**Density of states near the Fermi level, change in volume per atom and distance to the site's neighbours of point defects in crystals that contain niobium**

The table we put together listed the density of states near the Fermi level, change in volume per atom and distance to the site's neighbours of 8 point defects in crystals that contain niobium, all calculated with r2SCAN in the unnamed plane-wave code.

```
crystal     crystal structure                                         defect  DOS within 0.4 eV of the Fermi level (states/eV per atom)  change in volume (%)  mean distance to neighbours (Å)
ScNbB2                 Pmn2_1                      C-doped, cell of 32 atoms                                                      0.491                  -0.9                             1.77
Nb4O5                P4_2/nmc                                           5% N                                                      0.327                  -0.2                             2.13
Nb2C                CdI2 type  25% N, −1% biaxial strain in the (0001) plane                                                      0.377                  -0.6                             2.18
Hf2Ti2NbN5                R3m                                       16.7% Zr                                                      0.369                   0.2                             2.25
NbN                   WC type                                       12.5% Zn                                                      0.395                  -0.6                             2.27
NbSiC2                   P3m1                      P-doped, cell of 36 atoms                                                      0.347                   2.3                             2.37
Ta3Nb3C2N4                 Cm                                         25% Si                                                      0.355                   4.4                             2.37
Nb3Ru                  P4/mmm                     Ti-doped, cell of 32 atoms                                                      0.612                  -0.3                             2.79
```

We saw change in volume per atom run against density of states near the Fermi level in the main, so that a higher density of states near the Fermi level usually went with a smaller change in volume per atom. Take Ta3Nb3C2N4 with 25% Si and Nb4O5 with 5% N. Ta3Nb3C2N4 with 25% Si had a higher density of states near the Fermi level (0.355 states/eV per atom vs. 0.327 states/eV per atom) but a larger change in volume per atom (4.4 % vs. -0.2 %), which went against the trend. Averaged over the 3 crystals that contain carbon, the change in volume per atom came to 2.0 %, and over the rest to -0.4 %. Looking down the change in volume per atom column, Ta3Nb3C2N4 with 25% Si came out on top with 4.4 %, while C-doped ScNbB2 was at the other end with -0.9 %.